# Crystals that contain scandium: band gap, minimum optical phonon frequency and maximum zone-centre phonon frequency without LO shift

Using VASP with r2SCAN, band gap, minimum optical phonon frequency and maximum zone-centre phonon frequency without LO shift were computed for 7 crystals that contain scandium, and these values make up the table below.

| crystal | band gap (eV) | min. optical phonon at Γ (cm⁻¹) | max. phonon at Γ, no LO shift (cm⁻¹) |
|---|---|---|---|
| ScAl2 (cubic Laves) | 0.00 | 175.64 | 473.2 |
| ScTiO3 (cubic perovskite) | 0.00 | −195.99 | 716.2 |
| Sc2BN3 (P-3m1) | 0.47 | −536.53 | 765.8 |
| Sc5InN6 (P4/mmm) | 0.55 | 104.05 | 656.7 |
| Sc3InN4 (P-6m2) | 1.67 | 134.71 | 606.1 |
| CsScSe2 (R-3m) | 1.69 | 60.77 | 271.4 |
| ScNbO4 (P2/c) | 3.98 | 140.31 | 820.7 |

For this set, knowing minimum optical phonon frequency tells us little about band gap.

Any negative value in this table marks an imaginary phonon frequency. From it we conclude that the structure, as given, is not stable.